For 7 films that contain gold, the work function and net spin moment per atom given below were calculated with PBEsol using VASP.

| crystal | crystal structure | film | work function (eV) | net moment per atom (μB) |
|---|---|---|---|---|
| K2Ni2Au(100) | – | 7 Å, Ni at the surface | 2.81 | 0.286 |
| TiAu2(100) | I4/mmm | 6.8 Å | 4.36 | 0.212 |
| CoAu3Pd(100) | – | 8 Å, Co at the surface | 4.74 | 0.402 |
| Ti3Au2Pd(110) | – | 7 Å, Pd at the surface | 4.06 | 0.301 |
| Ni3Cu2Au3(111) | – | 9 Å, Ni at the surface | 4.95 | 0.220 |
| Ni4Ag3Au11(110) | – | 8 Å, Ni at the surface | 4.78 | 0.077 |
| NiAuPd2(110) | – | 8 Å, Au at the surface | 5.36 | 0.298 |

No clear link between net spin moment per atom and work function can be seen in these values. Of the crystals listed, 3 contain palladium. Their mean net spin moment per atom is 0.334 μB, compared with 0.199 μB for the others.